Films that contain oxygen and their calculated band gap and electron affinity

Listed here are 11 films that contain oxygen with their band gap and electron affinity, calculated at the HSE06@PBE level using GPAW. I took the structures from an earlier relaxation with PBEsol.

| crystal | crystal structure | film | band gap (eV) | electron affinity (eV) |
|---|---|---|---|---|
| LaNbO4(001) | I4_1/a | 8.6 Å | 6.0 | 2.049 |
| ZrHfO4(100) | Pmmn | 3.6 Å | 5.5 | 1.768 |
| Al2O3(0001) | P3_121 | 11.0 Å | 5.3 | 3.063 |
| Li4TaAlO6(010) | Amm2 | 10.3 Å | 5.2 | 1.154 |
| MgSiO3(001) | C2/c | 9.8 Å | 4.9 | 2.657 |
| Li3AlGa2O6(010) | C2/m | 13.0 Å | 4.4 | 2.635 |
| LaTaSi2O8(100) | I-4m2 | 3.4 Å | 3.8 | 4.164 |
| ZrSO(001) | P2_13 | 8.5 Å | 3.3 | 2.267 |
| SnSiO4(010) | Cmmm | 16.1 Å | 3.2 | 5.219 |
| MgZn2O3(001) | Immm | 18.0 Å | 2.6 | 4.499 |
| ZnO(001) | rock salt | 4.3 Å | 2.5 | 4.035 |

Of the crystals in the table, SnSiO4(010) has the largest electron affinity (5.219 eV) and Li4TaAlO6(010) the smallest (1.154 eV). A larger electron affinity usually goes with a smaller band gap in this table.

Al2O3(0001) does not fit this tendency: its electron affinity is larger than that of ZrSO(001) (3.063 eV against 2.267 eV), yet its band gap is larger (5.3 eV against 3.3 eV). LaNbO4(001) and Li4TaAlO6(010) also depart from the tendency. Although the electron affinity of LaNbO4(001) is larger, at 2.049 eV compared with 1.154 eV for Li4TaAlO6(010), its band gap (6.0 eV) is larger than that of Li4TaAlO6(010) (5.2 eV). The mean electron affinity is 4.013 eV for the 3 crystals that contain silicon and 2.684 eV for the others.